### Results for crystals of space group I4/mmm that contain carbon, formation energy and lattice parameter a

Here are formation energy and lattice parameter a for 12 crystals of space group I4/mmm that contain carbon. Every value was calculated with r2SCAN, using the unnamed plane-wave code.

| crystal | formation energy (eV/atom) | a (Å) |
|---|---|---|
| TiNb2CN2 | -1.211 | 3.09 |
| Nb3CN2 | -0.991 | 3.14 |
| HfNb2CN2 | -1.167 | 3.18 |
| ZrNb2CN2 | -1.149 | 3.19 |
| ZrTa2C3 | -0.845 | 3.21 |
| Ga2BC2 | 0.654 | 3.30 |
| YNi2B2C | -0.586 | 3.52 |
| Ge2BC2 | 0.952 | 3.55 |
| Li2YB2C | -0.275 | 3.57 |
| TiTa3C4 | -0.870 | 4.43 |
| Hf4CN2 | -1.424 | 4.53 |
| Zr4CN3 | -1.767 | 4.62 |

The highest formation energy in the table belongs to Ge2BC2 at 0.952 eV/atom, and the lowest to Zr4CN3 at -1.767 eV/atom. In this table, lattice parameter a and formation energy don't appear to be related in any clear way. No consistent rise or fall of formation energy appears down the group: TiNb2CN2 -1.211 eV/atom, ZrNb2CN2 -1.149 eV/atom, HfNb2CN2 -1.167 eV/atom. Mean formation energy: 0.186 eV/atom for the 4 crystals that contain boron, -1.178 eV/atom for all the others. With lattice parameter a values of 3.52 Å and 3.55 Å, YNi2B2C and Ge2BC2 are nearly matched, whereas their formation energy comes out at -0.586 eV/atom and 0.952 eV/atom.